**Table of densities of states near the Fermi level for crystals of space group Cm**

Below are calculated densities of states near the Fermi level for 12 crystals of space group Cm. The values come from PBEsol calculations run in VASP. The column for mean atomic mass is derived from the formula alone.

| crystal | DOS within 0.2 eV of the Fermi level (states/eV per atom) | mean atomic mass (u) |
|---|---|---|
| Ga3InAsN3 | 0.080 | 55 |
| MgMnGe2N4 | 0.145 | 35 |
| Ta3Nb2P5 | 0.162 | 88 |
| Al3Ga2As2N3 | 0.176 | 41 |
| In2SbN | 0.193 | 91 |
| TaSi3Ge2C2 | 0.254 | 54 |
| Y2Al3SiSn | 0.300 | 58 |
| Cu3Sn2Sb2 | 0.374 | 96 |
| InAlSb2 | 0.417 | 96 |
| Ti2CuW2 | 1.028 | 105 |
| LuZr | 1.208 | 133 |
| CoNiRu | 1.300 | 73 |

The mean atomic mass follows the density of states near the Fermi level in most cases: a higher density of states near the Fermi level, a higher mean atomic mass. CoNiRu has a higher density of states near the Fermi level than Cu3Sn2Sb2, 1.300 states/eV per atom against 0.374 states/eV per atom, but a lower mean atomic mass, 73 u against 96 u. This runs against the trend.

A further exception: TaSi3Ge2C2 has the higher density of states near the Fermi level (0.254 states/eV per atom against 0.162 states/eV per atom for Ta3Nb2P5), yet its mean atomic mass is lower (54 u against 88 u). The 4 crystals that contain nitrogen have a mean density of states near the Fermi level of 0.148 states/eV per atom. For the others, the mean is 0.630 states/eV per atom. In the table, Ga3InAsN3 has the lowest density of states near the Fermi level, 0.080 states/eV per atom, and CoNiRu the highest, 1.300 states/eV per atom.